**Computed maximum gap near the Fermi level and defect formation energy across selenium vacancies**

Calculated with r2SCAN in GPAW, the maximum gap near the Fermi level and defect formation energy of 16 selenium vacancies are collected in the table below.

```
crystal     crystal structure                                                defect  max. gap near the Fermi level (eV)  defect formation energy (eV)
Na2SeO4                  Fddd                          Se vacancy, cell of 27 atoms                                 2.4                          10.7
Be4TeSe3                P-43m                          Se vacancy, cell of 31 atoms                                 1.7                           5.2
Sr3Te2Se                P-6m2                          Se vacancy, cell of 23 atoms                                 1.7                           5.2
MgZnSe2                  P3m1            Se vacancy (site 4 of 6), cell of 35 atoms                                 1.7                           4.3
Zn5HgSe6                   Pm            Se vacancy (site 3 of 6), cell of 23 atoms                                 1.1                           4.2
Cd5Se2S3                  R3m            Se vacancy (site 2 of 2), cell of 29 atoms                                 1.4                           3.1
MgIn4CdSe8              F-43m  Se vacancy (next to 1 Cd and 3 In), cell of 27 atoms                                 0.5                           3.1
Cd2TeSe                 P-4m2                          Se vacancy, cell of 31 atoms                                 1.4                           3.0
ZnCdTeSe                   Cm  Se vacancy (next to 3 Cd and 1 Zn), cell of 23 atoms                                 0.6                           3.0
Cd2HgTe2Se               P3m1                          Se vacancy, cell of 23 atoms                                 0.8                           2.9
Mo5Te2Se8                   –     Se vacancy (site 7 of 8), sheet, cell of 29 atoms                                 0.9                           2.9
Ga2SeS                      –                   Se vacancy, sheet, cell of 35 atoms                                 1.3                           2.8
Pb3TeSe2                 P2/m            Se vacancy (site 3 of 3), cell of 23 atoms                                 0.5                           2.5
ZnHgTeSe                 P3m1                          Se vacancy, cell of 35 atoms                                 0.6                           2.0
PbBi2Se4                    –     Se vacancy (3-fold site), sheet, cell of 27 atoms                                 0.7                           2.0
K2Se3                  Cmc2_1            Se vacancy (5-fold site), cell of 29 atoms                                 0.8                          -0.7
```

Crystals with a higher defect formation energy mostly have a larger maximum gap near the Fermi level as well. The tendency fails for the Se vacancy in MgIn4CdSe8 and the Se vacancy in Ga2SeS. Although the Se vacancy in MgIn4CdSe8 has the higher defect formation energy, 3.1 eV against 2.8 eV, its maximum gap near the Fermi level of 0.5 eV is smaller than the 1.3 eV of the Se vacancy in Ga2SeS. Only neutral defects are considered. Atoms are exchanged with the pure elements in the energies given.